Calculated with MACE-MPA-0+D3(BJ) in MACE: energy above the bulk and mean nearest-neighbour distance for 10 sheets that contain tin.

| crystal | form | energy above the bulk (J/m²) | mean nearest-neighbour distance (Å) |
|---|---|---|---|
| ZrTiSn2S8 | 2 layers | 0.46 | 2.486 |
| ZrSnS4 | 3 layers | 0.45 | 2.568 |
| MgSn5O6 | single layer | 0.60 | 2.131 |
| SnS2 | single layer | 0.38 | 2.585 |
| GeSnSe2S2 | single layer | 0.40 | 2.521 |
| HfSnSe2S2 | single layer | 0.41 | 2.610 |
| ZrSn2S6 | single layer | 0.42 | 2.580 |
| HfSn2S6 | single layer | 0.41 | 2.570 |
| Sn3Se5S | 2 layers | 0.38 | 2.673 |
| ZnSnTe2 | 3 layers | 0.38 | 2.695 |

A higher energy above the bulk generally goes with a smaller mean nearest-neighbour distance here, though not in every case. One exception: the energy above the bulk of ZrSn2S6 is higher than that of GeSnSe2S2, 0.42 J/m² against 0.40 J/m², yet its mean nearest-neighbour distance, 2.580 Å, is larger than 2.521 Å.